For 9 crystals of three elements, the volume per atom and formation energy were calculated with MS-PBEl, using VASP. The results are given in the table below. No calculation was needed for the mean atomic mass, since it follows from the formula.

```
crystal	structure	volume per atom (Å³)	mean atomic mass (u)	formation energy (eV/atom)
Hf3AlN	Cmcm	16.6	115	-0.932
W2Si3Ge	Amm2	13.8	87	-0.190
Ta3NbB4	Pm-3m	12.0	85	-0.597
ZrHfN2	P-6m2	11.8	74	-1.655
TaNi2Si2	I4/mmm	12.7	71	-0.457
Zr3AlN	Cmcm	17.6	63	-0.991
MgVSe2	C2/m	19.9	58	-1.022
ZrNbN2	P-6m2	11.3	53	-1.327
HfGe5N8	I-4	12.0	47	-0.139
```

Knowing the formation energy of a crystal in this table says little about its volume per atom. Of the crystals in the table, HfGe5N8 has the highest formation energy, at -0.139 eV/atom, and ZrHfN2 has the lowest, at -1.655 eV/atom.